A comparison of crystals of three elements by volume per atom and density

My calculations with PBE in VASP gave the volume per atom and density of the 12 crystals of three elements shown in the table. The column with the mean atomic mass only depends on the formula, so it is not a calculated result.

| crystal | structure | volume per atom (Å³) | mean atomic mass (u) | density (g/cm³) |
|---|---|---|---|---|
| Al3As2N | I-4m2 | 18.17 | 41 | 3.7 |
| Al5BiSb4 | R3m | 30.82 | 83 | 4.5 |
| Mn2SeS | C2/m | 18.21 | 55 | 5.0 |
| Ga4Sb3As | Amm2 | 28.43 | 90 | 5.3 |
| LuAlO3 | R3m | 11.67 | 50 | 7.1 |
| La2ZnPd | P4/mmm | 25.82 | 112 | 7.2 |
| HfMoSe4 | P4/mmm | 22.13 | 98 | 7.4 |
| AlNi2Ag | P3m1 | 13.63 | 63 | 7.7 |
| MnFe2Co3 | Cmmm | 11.62 | 57 | 8.2 |
| FeCoNi | Imm2 | 11.17 | 58 | 8.6 |
| Co3InN | Pm-3m | 11.40 | 61 | 8.9 |
| Re2PbO6 | R-3m | 13.62 | 75 | 9.2 |

In general I found that a higher density goes together with a smaller volume per atom, but not in every case. For Ga4Sb3As and Al3As2N, the relation is reversed. The density of Ga4Sb3As is higher (5.3 g/cm³ against 3.7 g/cm³), but its volume per atom is larger (28.43 Å³ against 18.17 Å³). Density is the mean atomic mass divided by the volume per atom. For Ga4Sb3As the mean atomic mass is 90 u, and for Al3As2N it is 41 u. This is why Ga4Sb3As is denser than Al3As2N, even though its volume per atom is larger.